# Computed band gaps across a set of crystals that contain zinc

This table reports the band gaps of 12 crystals that contain zinc, calculated with PBE0@PBE using GPAW 26.7.0. Structural relaxation had been carried out separately with PBEsol, prior to the calculations reported here. The mean atomic mass is not a calculated result but follows directly from the chemical formula.

```
crystal,structure,mean atomic mass (u),band gap (eV)
ZnBe3O4,I-42m,19.55,7.1
ZnF2,rutile,34.46,6.9
ZnCl2,Pna2_1,45.43,6.4
MgZnO2,Pmm2,30.42,4.7
MgZnO2,P4/mmm,30.42,4.2
Zn2CdS3,Cmc2_1,56.56,3.6
ZnCd3S4,Cm,66.36,3.0
Zn3CdO4,Cm,46.57,2.7
Zn2PI,P3m1,72.16,2.5
ZnCdSe2,P3m1,83.93,2.3
ZnSnP2,I-42d,61.51,2.3
ZnSb,Pbca,93.57,1.1
```

In most cases, a larger band gap goes together with a lower mean atomic mass. This does not hold for ZnCl2 compared with MgZnO2 (P4/mmm). With a larger band gap, 6.4 eV versus 4.2 eV, ZnCl2 nonetheless has a higher mean atomic mass, 45.43 u versus 30.42 u. Of all entries, ZnSb has the smallest band gap at 1.1 eV, whereas ZnBe3O4 reaches 7.1 eV, the largest band gap listed.